**Computed effective electron mass and band gap for crystals that contain silicon**

All entries are calculated values: the effective electron mass and band gap of 6 crystals that contain silicon, computed with mBJ using VASP. Prior to these calculations, all structures were relaxed with PBEsol.

```
crystal     structure  electron mass (mₑ)  band gap (eV)
SiGePb2O8        Cmm2                0.19            0.8
SiSn3O8            P2                0.28            3.1
Si4Ge             R3m                0.29            1.2
Mg3ZnSi2O8      P-3m1                0.46            6.3
SiO2            I-42d                0.65            9.1
ScInSi2O7        C2/m                0.68            5.8
```

- A larger effective electron mass is, for most entries, accompanied by a larger band gap.
- The trend does not hold for Si4Ge and SiSn3O8. Although the effective electron mass of Si4Ge, 0.29 mₑ, is larger than that of SiSn3O8, 0.28 mₑ, the band gap of Si4Ge (1.2 eV) is smaller than that of SiSn3O8 (3.1 eV).
- No crystal in the table exceeds the effective electron mass of ScInSi2O7 (0.68 mₑ), and none falls below that of SiGePb2O8 (0.19 mₑ).